# Crystals that contain gold compared by volume per atom and density

Below are the volume per atom and density of 10 crystals that contain gold. The values are results of PW91 calculations carried out with Quantum ESPRESSO. Values of the mean atomic mass follow from the composition and were not obtained from the calculations.

\begin{tabular}{lrrrr}
\hline
crystal & structure & volume per atom (Å³) & density (g/cm³) & mean atomic mass (u) \\
\hline
AuPd4 & R-3m & 15.87 & 13.03 & 125 \\
AuPt & CsCl type & 16.76 & 19.42 & 196 \\
MgAu & CsCl type & 18.04 & 10.19 & 111 \\
BaAu2 & P6/mmm & 28.96 & 10.15 & 177 \\
AuPt & WC type & 16.73 & 19.45 & 196 \\
MgAuSn & half-Heusler & 22.98 & 8.19 & 113 \\
Mg2AgAu & Heusler & 18.14 & 8.09 & 88 \\
Li2TlAu & F-43m & 18.49 & 9.32 & 104 \\
AgAu2N & P4/mmm & 20.13 & 10.64 & 129 \\
Na2InAuP2 & P-4m2 & 21.71 & 5.35 & 70 \\
\hline
\end{tabular}

A larger volume per atom usually goes together with a lower density in this table. BaAu2 has a larger volume per atom than Mg2AgAu (28.96 Å³ against 18.14 Å³), but its density is higher (10.15 g/cm³ against 8.09 g/cm³).

The higher density of BaAu2 compared with Mg2AgAu follows from its heavier atoms: the mean atomic mass is 177 u for BaAu2 and 88 u for Mg2AgAu. This outweighs the larger volume per atom of BaAu2. The volume per atom ranges from 15.87 Å³ for AuPd4 to 28.96 Å³ for BaAu2.

The calculated densities are expected to be slightly low, since PW91 usually gives volumes slightly larger than measured.